### Calculated minimum direct gap and effective hole mass of crystals of four elements

Please find below the minimum direct gap and effective hole mass of 14 crystals of four elements, which I calculated with PBEsol in VASP 6.6.1. The calculations used crystal structures that had previously been relaxed with r2SCAN. I should add that the mean atomic mass comes from the formula, not from the calculations.

\begin{tabular}{lrrr}
\hline
crystal & mean atomic mass (u) & minimum direct gap (eV) & hole mass (mₑ) \\
\hline
Zn2Ge2AsP3 (C2) & 55.48 & 1.052 & 0.2 \\
Ti2ZnGeO6 (R3) & 32.97 & 1.792 & 6.7 \\
Ba4CaSn5O15 (P4/mmm) & 56.92 & 1.482 & 1.2 \\
Mg3Zn2Cd3S8 (Pm) & 49.84 & 1.790 & 0.5 \\
ZrHf2TiO8 (R3m) & 52.01 & 2.024 & 0.7 \\
CsLiZnF4 (P4/mmm) & 40.17 & 5.107 & 1.7 \\
Mg3Zn2Cd3Te8 (Pm) & 97.61 & 1.050 & 0.3 \\
Hf2Si2SO7 (Cm) & 46.43 & 3.682 & 1.5 \\
Sr2NbBiO6 (Amm2) & 57.31 & 3.418 & 1.6 \\
Mg3Zn2Cd3Se8 (Pm) & 73.29 & 1.144 & 0.3 \\
Cs2TaAgS4 (Fddd) & 85.36 & 2.648 & 1.7 \\
Rb2TaAgS4 (Fddd) & 73.50 & 2.537 & 1.5 \\
Al6SbAs3P2 (Cm) & 47.53 & 1.371 & 0.3 \\
Al3InSb2P2 (R3m) & 62.65 & 0.419 & 0.2 \\
\hline
\end{tabular}

Crystals with a larger effective hole mass tend, on the whole, to have a larger minimum direct gap as well. For Ti2ZnGeO6 and Hf2Si2SO7 the tendency is reversed. The effective hole mass is 6.7 mₑ for Ti2ZnGeO6 and 1.5 mₑ for Hf2Si2SO7, while the minimum direct gap is 1.792 eV and 3.682 eV, so that the minimum direct gap of Ti2ZnGeO6 is smaller despite its larger effective hole mass. Of the crystals in the table, 5 contain oxygen. Their mean effective hole mass is 2.3 mₑ, while that of the others is 0.7 mₑ.